Results for crystals of space group P4_322: formation energy, lattice parameter c and maximum atomic spin moment

The table below lists the formation energy, lattice parameter c and maximum atomic spin moment of 10 crystals of space group P4_322, which I calculated with PBE+U in VASP 6.6.1.

| crystal | formation energy (eV/atom) | c (Å) | max. spin moment of an atom (μB) |
|---|---|---|---|
| LiTaMnO4 | −2.83 | 8.64 | 4.6 |
| NaNbMnO4 | −2.58 | 8.75 | 4.6 |
| TaCrAgO4 | −2.19 | 8.78 | 3.7 |
| TaFeAgO4 | −2.13 | 8.50 | 3.7 |
| TaNiAgO4 | −1.95 | 8.47 | 1.8 |
| VZnCdO4 | −1.93 | 8.63 | 1.0 |
| NaMnRuO4 | −1.75 | 8.60 | 4.4 |
| VCuBiO4 | −1.67 | 9.66 | 1.0 |
| LiCrIrO4 | −1.67 | 8.31 | 2.7 |
| NaCoBiO4 | −1.45 | 9.06 | 2.7 |

Of the crystals in the table, VCuBiO4 has the largest lattice parameter c (9.66 Å) and LiCrIrO4 the smallest (8.31 Å). Here lattice parameter c and formation energy do not follow each other in any obvious way. LiTaMnO4 and NaMnRuO4 have nearly the same lattice parameter c (8.64 Å and 8.60 Å), but their formation energy differs clearly: −2.83 eV/atom against −1.75 eV/atom.